For 11 films that contain sulfur, the ionisation energy and mean nearest-neighbour distance were calculated with PBE using VASP, and the values are given below.

```
crystal	crystal structure	film	ionisation energy (eV)	mean nearest-neighbour distance (Å)
K2S(111)	antifluorite	17.2 Å	3.2	3.229
CsLuS2(11-20)	R-3m	8.1 Å	4.2	2.822
KYS2(11-20)	R-3m	6.1 Å	4.3	2.783
Sb4Te3S3(010)	C2/m	4.1 Å	5.2	2.571
Sn2TeS3(110)	Imm2	16.3 Å	5.5	2.631
ZnHgTeS(11-20)	R3m	8.6 Å	5.5	2.441
ZnHg2SeS2(11-20)	P3m1	6.2 Å	5.7	2.453
Cd2TeS(11-20)	R3m	4.4 Å	5.7	2.569
LiNbS3(11-20)	R3c	12.6 Å	6.1	2.336
MgCdSeS(11-20)	P3m1	4.2 Å	6.3	2.449
Mg3Se2S(11-20)	P3m1	4.2 Å	6.4	2.443
```

Where the ionisation energy is higher, the mean nearest-neighbour distance is mostly smaller. This tendency is not followed by ZnHg2SeS2(11-20) and ZnHgTeS(11-20). Although ZnHg2SeS2(11-20) has the higher ionisation energy (5.7 eV, compared with 5.5 eV for ZnHgTeS(11-20)), its mean nearest-neighbour distance of 2.453 Å is larger than the 2.441 Å of ZnHgTeS(11-20). The mean nearest-neighbour distance ranges from 2.336 Å for LiNbS3(11-20) to 3.229 Å for K2S(111).